### Density and volume per atom of crystals that contain magnesium

Here we compare density and volume per atom for 20 crystals that contain magnesium. The values come from calculations with r2SCAN, run in VASP. The calculations do not give the mean atomic mass. It follows directly from the formula.

| crystal | density (g/cm³) | volume per atom (Å³) | mean atomic mass (u) |
|---|---|---|---|
| MgS2 (C2/m) | 2.40 | 20.39 | 29 |
| Mg4TiSiO8 (P3m1) | 3.30 | 10.83 | 22 |
| Mg3GaN (Pm-3m) | 3.39 | 15.37 | 31 |
| Mg3ZnSe3S (Cm) | 3.46 | 24.40 | 51 |
| ScAlMgO4 (R3m) | 3.53 | 10.76 | 23 |
| MgTiO3 (R-3) | 3.90 | 10.23 | 24 |
| MgSnSbP (I2_12_12_1) | 4.18 | 29.39 | 74 |
| MgCuPBr (P4/mmm) | 4.47 | 18.44 | 50 |
| Mg3ZnO4 (Cmmm) | 4.48 | 9.37 | 25 |
| MgZrAl2O6 (P4/mmm) | 4.65 | 9.47 | 27 |
| MgCu3O4 (Amm2) | 4.81 | 12.05 | 35 |
| Mg6WTeO12 (R-3) | 4.95 | 10.90 | 32 |
| MgZn3Te4 (Amm2) | 5.09 | 29.83 | 91 |
| Mg2GeSnO6 (R3) | 5.37 | 10.38 | 34 |
| MgHgSe2 (P6_3mc) | 5.69 | 27.91 | 96 |
| Mg2InTl (F-43m) | 6.17 | 24.76 | 92 |
| MgCd4O5 (R-3m) | 7.42 | 12.39 | 55 |
| MgCd4Ag5 (P4/mmm) | 9.05 | 18.59 | 101 |
| MgGaAu2 (P6_3/mmc) | 11.22 | 18.05 | 122 |
| MgScAu6 (P-3m1) | 14.63 | 17.75 | 156 |

Of all the crystals here, MgZn3Te4 has the largest volume per atom. Its value is 29.83 Å³. The smallest volume per atom is that of Mg3ZnO4, 9.37 Å³. In most cases, the mean atomic mass is higher when the volume per atom is larger. This is a tendency, not a law. MgS2 goes against this. Its volume per atom is larger than that of MgCd4O5, 20.39 Å³ against 12.39 Å³. Yet its mean atomic mass is lower: 29 u against 55 u.